Survey of defect formation energy, gap between filled and empty levels and maximum shift of a host atom across point defects in crystals that contain silicon

This section reports calculated defect formation energy, gap between filled and empty levels and maximum shift of a host atom for 15 point defects in crystals that contain silicon. All values come from PBEsol calculations carried out in the unnamed plane-wave code.

\begin{tabular}{lrrrrr}
\hline
crystal & crystal structure & defect & defect formation energy (eV) & gap between filled and empty levels (eV) & max. shift of a host atom (Å) \\
\hline
Si3Sn9O16 & C222 & H interstitial, cell of 29 atoms & 1.14 & 0.00 & 0.069 \\
MgSiO3 & R3c & Mg vacancy, cell of 39 atoms & 8.26 & 0.00 & 0.123 \\
Si2Ge3Sn & P3m1 & Si vacancy (site 2 of 4), cell of 47 atoms & 2.31 & 0.00 & 1.992 \\
Si3Ge3N8 & Cc & N vacancy (site 1 of 8), cell of 27 atoms & 3.53 & 0.00 & 0.181 \\
SiGe3N4O2 & P1 & H interstitial, cell of 31 atoms & 1.88 & 0.00 & 0.210 \\
Si2Ge3SnN8 & Pm & N vacancy (site 8 of 8), cell of 27 atoms & 4.13 & 0.00 & 0.324 \\
Th2SiGeO8 & I-4m2 & Si vacancy, cell of 47 atoms & 15.60 & 0.05 & 0.165 \\
Si3Ge5Sn2 & Imm2 & Ge-on-Si antisite (site 1 of 2), cell of 30 atoms & -0.03 & 0.18 & 0.048 \\
TiSiC2 & P6\_3mc & Si-on-C antisite (next to 3 Si and 1 Ti), cell of 32 atoms & 1.88 & 0.28 & 0.724 \\
Si2Ge & Cm & Si-on-Ge antisite (site 3 of 3), cell of 36 atoms & -0.01 & 0.43 & 0.040 \\
Si2GeN4 & Pm & Ge interstitial, cell of 43 atoms & 5.01 & 1.02 & 0.326 \\
YTaSi2O8 & I-4m2 & O vacancy (site 1 of 2), cell of 35 atoms & 5.71 & 1.84 & 0.175 \\
SnSiO4 & C222\_1 & O interstitial, cell of 25 atoms & 1.49 & 2.33 & 0.959 \\
Si3SnO8 & C2/m & O vacancy (next to 2 Si and 1 Sn), cell of 47 atoms & 4.67 & 3.24 & 0.451 \\
Hf2SiGeO8 & I-4m2 & O interstitial, cell of 49 atoms & 2.09 & 4.09 & 0.743 \\
\hline
\end{tabular}

The defect formation energy and the maximum shift of a host atom do not appear to be related in any consistent way here. Of the crystals listed, the Si vacancy in Th2SiGeO8 has the highest defect formation energy, at 15.60 eV, and the Ge-on-Si antisite in Si3Ge5Sn2 the lowest defect formation energy, at −0.03 eV.

The defects considered carry no charge. Their energies assume that atoms are exchanged with the pure elements.